### Minimum direct gap and electron affinity of films with (010) faces

The table below lists the minimum direct gap and electron affinity of 9 films with (010) faces, all calculated with MS2 in VASP. Before these calculations, the structures were relaxed with PBE, which is a different method from the one used for the values here.

```
crystal	crystal structure	film	minimum direct gap (eV)	electron affinity (eV)
AlGaIn2As4(010)	Cm	6.3 Å	0.8	4.664
In3AsP2(010)	Imm2	19.2 Å	0.9	4.315
Al2GaAs2P(010)	–	12 Å, P at the surface	1.9	4.145
Al2GaAs3(010)	–	12 Å, As at the surface	1.9	4.082
Ge2TeS(010)	Cm	8.1 Å	1.2	4.077
Al2GaSbAs2(010)	–	12 Å, Sb at the surface	1.2	4.029
SiGeO4(010)	P2_12_12	4.7 Å	4.1	3.866
BiSeCl(010)	Pnma	8.3 Å	2.3	3.828
MgZnCd2Te4(010)	Cm	11.5 Å	1.9	3.693
```

The electron affinity and the minimum direct gap mostly move in opposite directions here, with a larger electron affinity usually meaning a smaller minimum direct gap. Compare Al2GaAs2P(010) with Al2GaSbAs2(010): the electron affinity is 4.145 eV for Al2GaAs2P(010) and 4.029 eV for Al2GaSbAs2(010), so Al2GaAs2P(010) has the larger electron affinity. Even so, its minimum direct gap of 1.9 eV is larger than the 1.2 eV of Al2GaSbAs2(010).